Table of change in volume per atom and distance to the site's neighbours for point defects in crystals that contain silver

For 11 point defects in crystals that contain silver I give here the change in volume per atom and distance to the site's neighbours. The values come from my own calculations with r2SCAN+SOC, run in the unnamed plane-wave code.

```
crystal        crystal structure                      defect  change in volume (%)  mean distance to neighbours (Å)
AlAgO2                      R-3m  Cd-doped, cell of 28 atoms                  4.37                           2.2114
BeAg2SiS4                    I-4  Ge-doped, cell of 40 atoms                  0.68                           2.2294
Ag2S3                       Fdd2  Cu-doped, cell of 30 atoms                 -6.13                           2.2309
CuAg2PSe4                    I-4  As-doped, cell of 40 atoms                  0.87                           2.3879
AgInTe2                    P-4m2  Ga-doped, cell of 32 atoms                 -1.26                           2.6689
VAg3Te4                    P-43m                    12.5% Bi                  0.04                           2.7896
Cu3Ag3Sn2                     Pm                    16.7% Ni                 -3.46                           2.8020
AgPtBi2                    P-3m1  Sb-doped, cell of 36 atoms                 -0.48                           2.8359
Li4Ag2PbBi                   R3m  Al-doped, cell of 32 atoms                  1.16                           2.8593
Ag                      P6_3/mmc  Sn-doped, cell of 36 atoms                  0.70                           2.9426
CdAg2GeTe2Se2                 C2  Pb-doped, cell of 32 atoms                  2.33                           3.0121
```

The largest change in volume per atom in the table belongs to Cd-doped AlAgO2 (4.37 %), the smallest to Cu-doped Ag2S3 (-6.13 %). The change in volume per atom does not follow the distance to the site's neighbours in any clear way here. The distance to the site's neighbours hardly differs between Ge-doped BeAg2SiS4 (2.2294 Å) and Cu-doped Ag2S3 (2.2309 Å), yet the change in volume per atom does: 0.68 % against -6.13 %.